## Table of Young's modulus, effective electron mass and Poisson's ratio for crystals that contain lithium

For 9 crystals that contain lithium, Young's modulus, effective electron mass and Poisson's ratio were calculated with PBE in the unnamed plane-wave code and are given in the table. The mean atomic mass needed no calculation beyond the formula.

```json
[
  {"crystal": "LiAgS", "structure": "I4/mmm", "Young's modulus (GPa)": 17.6, "electron mass (mₑ)": 0.365, "mean atomic mass (u)": 49, "Poisson's ratio": 0.4066},
  {"crystal": "LiGaAsCl", "structure": "I2_12_12_1", "Young's modulus (GPa)": 29.9, "electron mass (mₑ)": 0.528, "mean atomic mass (u)": 47, "Poisson's ratio": 0.3117},
  {"crystal": "LiGe2BiO6", "structure": "P4/mmm", "Young's modulus (GPa)": 234.7, "electron mass (mₑ)": 0.207, "mean atomic mass (u)": 46, "Poisson's ratio": 0.2730},
  {"crystal": "Na7LiSe4", "structure": "P-43m", "Young's modulus (GPa)": 35.3, "electron mass (mₑ)": 0.240, "mean atomic mass (u)": 40, "Poisson's ratio": 0.2627},
  {"crystal": "Li2TaNbO6", "structure": "P4/m", "Young's modulus (GPa)": 242.5, "electron mass (mₑ)": 0.463, "mean atomic mass (u)": 38, "Poisson's ratio": 0.2246},
  {"crystal": "Li4Zn4AsP3", "structure": "P-43m", "Young's modulus (GPa)": 114.4, "electron mass (mₑ)": 0.258, "mean atomic mass (u)": 38, "Poisson's ratio": 0.1885},
  {"crystal": "Li7InO4", "structure": "C2/m", "Young's modulus (GPa)": 29.2, "electron mass (mₑ)": 0.642, "mean atomic mass (u)": 19, "Poisson's ratio": 0.3786},
  {"crystal": "NaLiH4Cl2O2", "structure": "Cmcm", "Young's modulus (GPa)": 29.2, "electron mass (mₑ)": 0.468, "mean atomic mass (u)": 14, "Poisson's ratio": 0.2683},
  {"crystal": "NaLi3H8Cl4O4", "structure": "C2/m", "Young's modulus (GPa)": 31.6, "electron mass (mₑ)": 0.467, "mean atomic mass (u)": 13, "Poisson's ratio": 0.2769}
]
```

On the whole, a higher Young's modulus went with a lower Poisson's ratio in this table. The comparison of LiGe2BiO6 with Na7LiSe4 ran the other way. With 234.7 GPa against 35.3 GPa, LiGe2BiO6 had the higher Young's modulus, yet its Poisson's ratio of 0.2730 was higher than the 0.2627 of Na7LiSe4. Another exception was found for NaLi3H8Cl4O4 and NaLiH4Cl2O2. The Young's modulus of NaLi3H8Cl4O4 was higher (31.6 GPa against 29.2 GPa for NaLiH4Cl2O2), but its Poisson's ratio of 0.2769 was higher than the 0.2683 of NaLiH4Cl2O2. Of the crystals listed, LiAgS had the highest Poisson's ratio, 0.4066, and Li4Zn4AsP3 the lowest Poisson's ratio, 0.1885.